# Volume per atom and density, computed for crystals of two elements

This table covers 13 crystals of two elements. Their volume per atom and density were calculated with PBE using the unnamed code. Mean atomic masses in the table come directly from the formulas, not from the calculations.

| crystal | structure | mean atomic mass (u) | volume per atom (Å³) | density (g/cm³) |
|---|---|---|---|---|
| RbH2 | P3_121 | 29 | 41.2 | 1.2 |
| RbH2 | P6_3/mmc | 29 | 38.8 | 1.2 |
| Ca2P | P6/mmm | 37 | 29.6 | 2.1 |
| Sb2Se3 | Pm-3m | 96 | 28.7 | 5.6 |
| Y3N2 | P6/mmm | 59 | 25.7 | 3.8 |
| TaTl | P6/mmm | 193 | 24.5 | 13.1 |
| SnS4 | P4/mmm | 49 | 22.7 | 3.6 |
| Al3Pt | P-3m1 | 69 | 18.6 | 6.2 |
| SiGe3 | Cmmm | 61 | 18.5 | 5.5 |
| Cr2Tl | cubic Laves | 103 | 15.4 | 11.0 |
| Si3C | Cmcm | 24 | 14.1 | 2.8 |
| Be3Ga | Cu3Au type | 24 | 10.5 | 3.8 |
| Fe3N2 | P-3m1 | 39 | 9.4 | 6.9 |

A higher density goes, on the whole, with a higher mean atomic mass. Against the trend, Be3Ga combines a higher density than Ca2P (3.8 g/cm³ versus 2.1 g/cm³) with a lower mean atomic mass (24 u versus 37 u). With more room per atom (29.6 Å³ compared with 10.5 Å³ for Be3Ga), Ca2P is less dense even though its atoms are heavier. Density is the mean atomic mass divided by the volume per atom, and here the volume wins. A further exception is Fe3N2: its density of 6.9 g/cm³ is higher than the 5.5 g/cm³ of SiGe3, yet its mean atomic mass of 39 u is lower than that of SiGe3 (61 u). Volumes per atom of 18.5 Å³ for SiGe3 and 9.4 Å³ for Fe3N2 explain the order. The atoms of SiGe3 are heavier, yet they take up more room by a greater factor, so SiGe3 is the less dense crystal. Compared with measurements, PBE usually gives slightly larger volumes and therefore slightly lower densities.